The table lists the band gap and mean nearest-neighbour distance of 13 crystals that contain aluminium, calculated with revPBE in the unnamed plane-wave code. Unlike the other columns, the mean atomic mass is not calculated but taken from the formula.

| crystal | structure | mean atomic mass (u) | band gap (eV) | mean nearest-neighbour distance (Å) |
|---|---|---|---|---|
| GaAlN2 | P3m1 | 31 | 2.6 | 1.932 |
| Al3As2P | Cmc2_1 | 44 | 1.9 | 2.430 |
| NbAl2Co | I-4m2 | 51 | 0.0 | 2.726 |
| NbAl2Ir | I-4m2 | 85 | 0.0 | 2.754 |
| AlP | wurtzite | 29 | 2.0 | 2.394 |
| LiAlO2 | R-3m | 16 | 6.0 | 1.993 |
| NbAl2Pt | I-4m2 | 85 | 0.0 | 2.728 |
| Li3Al2GaO6 | C2/m | 20 | 4.8 | 1.997 |
| ScAlO3 | cubic perovskite | 24 | 1.4 | 1.985 |
| GaAlP2 | P3m1 | 40 | 1.5 | 2.396 |
| NbAl2Ni | I-4m2 | 51 | 0.0 | 2.703 |
| AlBiO3 | cubic perovskite | 57 | 1.5 | 2.066 |
| AlSbO3 | cubic perovskite | 39 | 1.2 | 2.047 |

As a tendency, the band gap and the mean atomic mass move in opposite directions. An exception appears when Al3As2P is compared with ScAlO3. With a band gap of 1.9 eV against 1.4 eV, Al3As2P has the larger band gap, while its mean atomic mass (44 u) is higher than that of ScAlO3 (24 u).